**Point defects in crystals that contain arsenic: maximum shift of a host atom and defect formation energy**

The table below gives maximum shift of a host atom and defect formation energy for 11 point defects in crystals that contain arsenic, all calculated with PBEsol using the unnamed plane-wave code.

| crystal | crystal structure | defect | max. shift of a host atom (Å) | defect formation energy (eV) |
|---|---|---|---|---|
| AlInBAs3 | Imm2 | Al interstitial, cell of 31 atoms | 1.4 | 1.49 |
| Cu2AgAsS4 | I-42m | H interstitial, cell of 41 atoms | 0.8 | 0.70 |
| Ba3AlAs3 | Cmce | Cu interstitial, cell of 29 atoms | 0.7 | 1.00 |
| Cu3AsS4 | P-43m | S vacancy, cell of 31 atoms | 0.6 | 1.05 |
| Al5As3P2 | R3m | As vacancy (site 3 of 3), cell of 39 atoms | 0.5 | 3.70 |
| In5As2P2N | R3m | In-on-As antisite (site 2 of 2), cell of 30 atoms | 0.3 | 1.81 |
| InBiSbAs | R3m | Bi-on-As antisite, cell of 28 atoms | 0.3 | -0.05 |
| Ga2SbAs | P-4m2 | Ga-on-Sb antisite, +2.4% biaxial strain in the (001) plane, cell of 32 atoms | 0.2 | 1.39 |
| Al3InSbAs2P | Amm2 | In-on-Al antisite (next to 2 As, 2 P and 2 Sb), cell of 32 atoms | 0.2 | 0.76 |
| Al4In4Sb5As3 | R3m | As-on-Al antisite (next to 4 Sb), cell of 48 atoms | 0.1 | 1.44 |
| Al4AsP3 | Amm2 | Cu interstitial, cell of 33 atoms | 0.1 | 1.59 |

I looked for a link between maximum shift of a host atom and defect formation energy here and did not find a clear one. Of all entries, the As vacancy in Al5As3P2 has the highest defect formation energy, at 3.70 eV, and the Bi-on-As antisite in InBiSbAs has the lowest, at -0.05 eV. Defect energies are for neutral defects, with atoms exchanged with the pure elements.